Computed maximum zone-centre phonon frequency without LO shift and volume per atom for crystals that contain mercury

The values in this table come from r2SCAN calculations in the unnamed plane-wave code and cover the maximum zone-centre phonon frequency without LO shift and volume per atom of 17 crystals that contain mercury. The calculations do not produce the mean atomic mass. It comes directly from the chemical formula.

| crystal | max. phonon at Γ, no LO shift (cm⁻¹) | volume per atom (Å³) | mean atomic mass (u) |
|---|---|---|---|
| HgPbTeSe (P3m1) | 150 | 38.03 | 153.6 |
| Hg4Te2SeS (P3m1) | 236 | 31.57 | 146.1 |
| SrHg (CsCl type) | 88 | 31.22 | 144.1 |
| ZnCdHgTe3 (Imm2) | 171 | 32.98 | 126.9 |
| Cu2HgSnTe4 (I-42m) | 187 | 30.27 | 119.6 |
| Zn2HgTe3 (I2_12_12_1) | 184 | 27.72 | 119.0 |
| Zn2HgTe3 (P6_3mc) | 195 | 30.80 | 119.0 |
| HgS (wurtzite) | 282 | 26.07 | 116.3 |
| AlAgHg2Se4 (I-42m) | 342 | 27.01 | 106.5 |
| Zn2Cd3Hg3Se8 (Cmm2) | 210 | 27.43 | 106.3 |
| CdHg2S3 (Imm2) | 283 | 25.82 | 101.6 |
| Zn2CdHgSe4 (R3m) | 224 | 25.86 | 95.0 |
| Zn2HgSe3 (I2_12_12_1) | 217 | 22.36 | 94.7 |
| MgCdHg3S5 (Imm2) | 347 | 25.18 | 89.9 |
| ZnHgS2 (P6_3mc) | 333 | 22.60 | 82.5 |
| MgCd2HgS4 (I-42m) | 345 | 24.80 | 72.2 |
| Mg2ZnHgO4 (P4mm) | 582 | 11.25 | 47.3 |

Ranking the crystals by volume per atom and by mean atomic mass gives broadly similar orders, with a larger volume per atom usually meaning a higher mean atomic mass. Zn2Cd3Hg3Se8 departs from this tendency: its volume per atom is larger than that of HgS (27.43 Å³ against 26.07 Å³), yet its mean atomic mass is lower (106.3 u against 116.3 u). Likewise, MgCd2HgS4 reaches a larger volume per atom than Zn2HgSe3, 24.80 Å³ compared with 22.36 Å³, while its mean atomic mass is lower, with 72.2 u for MgCd2HgS4 and 94.7 u for Zn2HgSe3.